# The density of states near the Fermi level and work function of single layers

Collected here are the density of states near the Fermi level and work function of 11 single layers, as obtained from PBE calculations in GPAW. The crystal structures had been relaxed beforehand with PBEsol.

<table>
<tr><th>crystal</th><th>DOS within 0.2 eV of the Fermi level (states/eV per atom)</th><th>work function (eV)</th></tr>
<tr><td>TiTaS4</td><td>0.64</td><td>5.979</td></tr>
<tr><td>Zr2Sn2Se7S</td><td>0.19</td><td>5.767</td></tr>
<tr><td>TiMoSe4</td><td>0.55</td><td>5.552</td></tr>
<tr><td>WMo3S12</td><td>0.35</td><td>5.335</td></tr>
<tr><td>CdFePBr</td><td>0.41</td><td>5.296</td></tr>
<tr><td>ZrHfSn2Te8</td><td>0.31</td><td>5.009</td></tr>
<tr><td>TaCrSe4</td><td>0.36</td><td>4.995</td></tr>
<tr><td>TiWTe4</td><td>0.71</td><td>4.878</td></tr>
<tr><td>ReMoSe2S2</td><td>0.45</td><td>4.407</td></tr>
<tr><td>TaNbSb2Te8</td><td>0.58</td><td>4.354</td></tr>
<tr><td>CuO</td><td>0.42</td><td>4.132</td></tr>
</table>

Here, density of states near the Fermi level and work function vary without any clear connection between them.